# Crystals of space group Cm that contain oxygen, with volume per atom and net spin moment per atom

The table lists volume per atom and net spin moment per atom for 11 crystals of space group Cm that contain oxygen. All values were calculated with PBE+U in VASP.

```
crystal     volume per atom (Å³)  net moment per atom (μB)
LuFe4B3O10                 10.67                     0.000
NaCr3Ni2O8                 11.08                     0.500
MgCr4NiO8                  10.83                     0.000
Na8Fe5O10                  14.29                     0.783
AlGaNi3O6                  11.10                     0.000
Fe11CuO17                  13.17                     0.517
SrCa3Fe2O6                 13.97                     0.000
NaMn3NiO8                  10.80                     0.769
RbCoSn3O8                  13.38                     0.000
K4NiSbO5                   23.09                     0.273
LiGa3Ni2O8                 10.36                     0.143
```

The volume per atom ranges from 10.36 Å³ for LiGa3Ni2O8 to 23.09 Å³ for K4NiSbO5. The volume per atom and the net spin moment per atom appear unrelated here. For NaCr3Ni2O8 and AlGaNi3O6, the volume per atom is nearly identical (11.08 Å³, 11.10 Å³), while the net spin moment per atom is clearly different (0.500 μB, 0.000 μB).